Basal-plane lattice thermal conductivity at 300 K, band gap and formation energy for a set of crystals that contain aluminium

I run r2SCAN calculations in the unnamed code for 10 crystals that contain aluminium, and the table shows the resulting basal-plane lattice thermal conductivity at 300 K, band gap and formation energy. The mean atomic mass is taken from the formula, not from the calculations.

```
crystal      structure  basal-plane lattice thermal conductivity at 300 K (W/(m K))  mean atomic mass (u)  band gap (eV)  formation energy (eV/atom)
Al4GaN5            I-4                                                          108                    25            4.0                     -1.4178
AlP           P4_2/mnm                                                           46                    29            2.2                     -0.6761
AlIn2SbP2         P3m1                                                           37                    73            0.6                     -0.3578
AlGa3InAs5         R3m                                                           25                    73            0.5                     -0.4571
AlGa2InAs4        P3m1                                                           25                    73            0.7                     -0.4520
AlGaIn2As4         R3m                                                           21                    78            0.4                     -0.4383
AlGa2In2Sb5      I-4m2                                                           16                   100            0.4                     -0.2289
AlIn4Sb5           R3m                                                           14                   110            0.3                     -0.2351
Sc3AlInN5          R3m                                                           10                    35            1.3                     -1.5105
AlIn5Sb3As3       P3m1                                                           10                    99            0.0                     -0.2974
```

As a rule, though not a strict one, a crystal with a larger band gap also has a higher basal-plane lattice thermal conductivity at 300 K. Compare Sc3AlInN5 with AlGaIn2As4. The band gap is 1.3 eV for Sc3AlInN5 and 0.4 eV for AlGaIn2As4. The basal-plane lattice thermal conductivity at 300 K is 10 W/(m K) and 21 W/(m K). So Sc3AlInN5 has the larger band gap and yet the lower basal-plane lattice thermal conductivity at 300 K.